## Exercise: Fermi velocity and mean nearest-neighbour distance for crystals that contain arsenic

We look at 6 crystals that contain arsenic. The table gives their Fermi velocity and mean nearest-neighbour distance. The values were calculated in Quantum ESPRESSO with PBEsol.

\begin{tabular}{lrr}
\hline
crystal & mean Fermi velocity (×10⁵ m/s) & mean nearest-neighbour distance (Å) \\
\hline
Fe2AsI (P-6m2) & 2.4 & 2.4263 \\
InBAs2 (P3m1) & 4.3 & 2.2266 \\
Cu2AsBr (R3m) & 5.1 & 2.3222 \\
RhPbAsP (P3m1) & 6.3 & 2.4141 \\
ZrAs (rock salt) & 7.4 & 2.7032 \\
Ag3As (Cu3Au type) & 9.6 & 2.8873 \\
\hline
\end{tabular}

Sort the crystals by mean nearest-neighbour distance. The Fermi velocity then mostly grows as well. So a larger mean nearest-neighbour distance tends to mean a higher Fermi velocity. Compare Fe2AsI and Cu2AsBr. The mean nearest-neighbour distance is larger for Fe2AsI, 2.4263 Å against 2.3222 Å. Still, the Fermi velocity of Fe2AsI is lower, 2.4 ×10⁵ m/s against 5.1 ×10⁵ m/s. The mean nearest-neighbour distance ranges from 2.2266 Å for InBAs2 to 2.8873 Å for Ag3As.